Substitution energy, distance to the site's neighbours and density of states near the Fermi level of gallium-doped crystals

The table below lists the substitution energy, distance to the site's neighbours and density of states near the Fermi level of 8 gallium-doped crystals. All values were calculated with PBE in GPAW 26.7.0.

```
crystal   crystal structure                      defect  substitution energy (eV)  mean distance to neighbours (Å)  DOS within 0.4 eV of the Fermi level (states/eV per atom)
Al2Cu                I4/mcm  Ga-doped, cell of 24 atoms                       0.2                             2.96                                                       0.35
Li                      hcp  Ga-doped, cell of 36 atoms                      -0.8                             2.93                                                       0.44
LiAg2                 P-3m1  Ga-doped, cell of 27 atoms                      -0.2                             2.84                                                       0.27
Cd3Se2S               P-3m1  Ga-doped, cell of 24 atoms                       0.0                             2.76                                                       0.10
W3Si5Ge                Fmm2  Ga-doped, cell of 27 atoms                       0.5                             2.68                                                       0.19
Ge3Sn                  P3m1  Ga-doped, cell of 36 atoms                       0.1                             2.58                                                       0.13
Ge7Sn                  Pmm2  Ga-doped, cell of 32 atoms                      -0.1                             2.49                                                       0.11
Si3Ge4Sn                R3m  Ga-doped, cell of 32 atoms                      -0.2                             2.46                                                       0.09
```

The density of states near the Fermi level spans a range from 0.09 states/eV per atom for Ga-doped Si3Ge4Sn up to 0.44 states/eV per atom for Ga-doped Li. These are the lowest and highest values in the table. The distance to the site's neighbours and the density of states near the Fermi level tend to go together here. In most cases, a crystal whose distance to the site's neighbours is larger also has a density of states near the Fermi level that is higher, although there can be exceptions. We can see an exception when we compare Ga-doped Cd3Se2S with Ga-doped Ge3Sn. Ga-doped Cd3Se2S has the larger distance to the site's neighbours (2.76 Å against 2.58 Å), and yet its density of states near the Fermi level of 0.10 states/eV per atom is lower than the 0.13 states/eV per atom of Ga-doped Ge3Sn. All defects in this section are neutral. Their energies refer to atoms being exchanged with the pure elements.